**Crystals of space group P6/mmm: bulk modulus and mean nearest-neighbour distance**

Calculated with PBEsol in VASP, the bulk modulus and mean nearest-neighbour distance of 9 crystals of space group P6/mmm are collected in the table below.

| crystal | bulk modulus (GPa) | mean nearest-neighbour distance (Å) |
|---|---|---|
| Hf3AlB8 | 249 | 2.007 |
| MgSc3B8 | 188 | 2.032 |
| YP2 | 98 | 2.587 |
| BaSi2 | 57 | 2.728 |
| LaPd5 | 150 | 2.730 |
| YAg2 | 77 | 2.864 |
| InAu | 88 | 2.865 |
| BaGa2 | 41 | 2.877 |
| CaHg5 | 44 | 3.037 |

Where the bulk modulus is higher, the mean nearest-neighbour distance is usually smaller. With a bulk modulus of 88 GPa, InAu exceeds BaSi2 (57 GPa) in this respect, yet the mean nearest-neighbour distance of InAu, 2.865 Å, is larger than that of BaSi2, 2.728 Å.